Calculations with PBEsol in VASP give the maximum atomic spin moment and maximum gap near the Fermi level of the 10 point defects in crystals that contain oxygen listed in the table below.

| crystal | crystal structure | defect | max. spin moment of an atom (μB) | max. gap near the Fermi level (eV) |
|---|---|---|---|---|
| MgMn2O4 | Fddd | Sn-doped, cell of 28 atoms | 4.2 | 0.26 |
| HfTiAl4O10 | Amm2 | 5% N | 0.4 | 2.78 |
| MnGeO3 | R-3 | Sb-doped, cell of 40 atoms | 4.4 | 0.31 |
| LaScO3 | Pnma | 12.5% Ti | 0.6 | 3.33 |
| Bi2SeO2 | I4/mmm | N-doped, cell of 25 atoms | 0.1 | 0.65 |
| Mg4ZnO5 | C2/m | Cu-doped, cell of 50 atoms | 0.6 | 1.92 |
| Li8SnO6 | R-3 | 6.25% Pb | 0.3 | 1.48 |
| CaCO3 | R-3c | C vacancy, cell of 39 atoms | 1.0 | 3.01 |
| AgCNO | R3m | N vacancy, cell of 31 atoms | 0.2 | 1.86 |
| YAsO4 | I4_1/amd | Y interstitial, cell of 37 atoms | 0.1 | 0.95 |

The maximum atomic spin moment and the maximum gap near the Fermi level do not appear to be related in any clear way for these crystals.